### Young's modulus and maximum zone-centre phonon frequency without LO shift of crystals of two elements: calculated values

I calculated the Young's modulus and maximum zone-centre phonon frequency without LO shift of 7 crystals of two elements with LDA, using CP2K 2026.2, and the values are collected below.

| crystal | structure | Young's modulus (GPa) | max. phonon at Γ, no LO shift (cm⁻¹) |
|---|---|---|---|
| SiGe | P-3m1 | 143 | 484 |
| AlP | wurtzite | 121 | 443 |
| GaSe | P6_3/mmc | 47 | 313 |
| In2Se3 | R-3m | 58 | 197 |
| InSb | wurtzite | 57 | 182 |
| MnTe | rock salt | 93 | 167 |
| CdTe | wurtzite | 40 | 153 |

Crystals with a higher maximum zone-centre phonon frequency without LO shift mostly have a higher Young's modulus as well. An exception to this tendency: GaSe has a maximum zone-centre phonon frequency without LO shift of 313 cm⁻¹, above the 167 cm⁻¹ of MnTe, but its Young's modulus (47 GPa) is lower than that of MnTe (93 GPa).